Calculated Fermi velocity, formation energy and lattice parameter a of crystals of the NiAs type that contain silicon

Below are Fermi velocity, formation energy and lattice parameter a for 6 crystals of the NiAs type that contain silicon, as obtained from calculations with PBEsol in VASP 6.6.1.

\begin{tabular}{lrrr}
\hline
crystal & mean Fermi velocity (×10⁵ m/s) & formation energy (eV/atom) & a (Å) \\
\hline
PtSi & 9.00 & -0.633 & 3.705 \\
NiSi & 7.23 & -0.486 & 3.480 \\
CoSi & 5.43 & -0.457 & 3.342 \\
HfSi & 4.46 & -0.461 & 3.687 \\
ZrSi & 3.98 & -0.525 & 3.692 \\
RuSi & 2.37 & -0.429 & 3.298 \\
\hline
\end{tabular}

The lattice parameter a ranges from 3.298 Å for RuSi to 3.705 Å for PtSi. Where the formation energy is higher, the lattice parameter a is usually smaller. The tendency does not hold for HfSi compared with NiSi. With formation energy values of -0.461 eV/atom and -0.486 eV/atom, their lattice parameters a are 3.687 Å and 3.480 Å, so the lattice parameter a of HfSi is larger.